Worked example with crystals that contain chlorine: density, band gap and volume per atom

Below you will find 9 crystals that contain chlorine. Their density, band gap and volume per atom were calculated with revTPSS, and VASP was the program used.

| crystal | structure | density (g/cm³) | band gap (eV) | volume per atom (Å³) |
|---|---|---|---|---|
| LaBi2ClO4 | P4/mmm | 7.695 | 1.230 | 17.70 |
| CsSnI2Cl | Pmmm | 4.194 | 1.755 | 42.83 |
| CsGeI2Cl | Pmmm | 4.316 | 1.872 | 38.07 |
| CsCdI2Cl | Pmmm | 4.672 | 1.893 | 38.00 |
| Ca3PCl3 | Pm-3m | 2.323 | 1.944 | 26.30 |
| Cs2YAgCl6 | Fm-3m | 3.610 | 3.942 | 31.06 |
| CaCl2 | fluorite | 2.424 | 5.152 | 25.35 |
| CsMgCl3 | P6_3/mmc | 2.988 | 5.582 | 29.29 |
| Li2ClF | P4/mmm | 2.191 | 6.754 | 12.95 |

As a general pattern, the band gap tends to be smaller where the density is higher. Some crystals may not follow it. Exceptions do occur, such as CsCdI2Cl compared with CsSnI2Cl. With 4.672 g/cm³ against 4.194 g/cm³, CsCdI2Cl has the higher density, but its band gap (1.893 eV) is larger than that of CsSnI2Cl (1.755 eV). The highest density belongs to LaBi2ClO4, at 7.695 g/cm³. At the other end sits Li2ClF, whose density of 2.191 g/cm³ is the lowest in the table.